Computed volume per atom, formation energy and minimum direct gap for crystals that contain tin

The table below lists the volume per atom, formation energy and minimum direct gap of 11 crystals that contain tin, as calculated with PBE in GPAW 26.7.0.

```
crystal             volume per atom (Å³)  formation energy (eV/atom)  minimum direct gap (eV)
Sr2ZrSnO6 (P4/mbm)                 13.89                     -2.7573                      2.8
Si2SnO6 (C222)                     16.66                     -2.2065                      3.2
SnSiO4 (P2_1/c)                    10.14                     -1.9975                      1.9
ZrSn3O8 (I-42m)                    11.78                     -1.9718                      1.9
MgV2SnO8 (Amm2)                    12.53                     -1.9192                      0.9
SiGe2SnO8 (P2)                      9.79                     -1.7727                      1.9
SnPbBi2O6 (R-3)                    16.99                     -1.2433                      1.8
RbNaSn2I6 (P4/mmm)                 49.01                     -0.8826                      0.4
MgCu2SnS4 (I-4)                    21.22                     -0.6172                      0.3
Si2Ge3Sn (Imm2)                    24.35                      0.0536                      0.3
Si5Ge6Sn (P-4m2)                   23.23                      0.0607                      0.3
```

Crystals with a larger volume per atom tend to have a smaller minimum direct gap, although the relation is not strict. This does not hold for Si2SnO6 and SnSiO4. The volume per atom is 16.66 Å³ for Si2SnO6 and 10.14 Å³ for SnSiO4, while the minimum direct gap is 3.2 eV and 1.9 eV, so the minimum direct gap of Si2SnO6 is larger. The values of volume per atom are bounded by those of RbNaSn2I6 and SiGe2SnO8, at 49.01 Å³ and 9.79 Å³ respectively.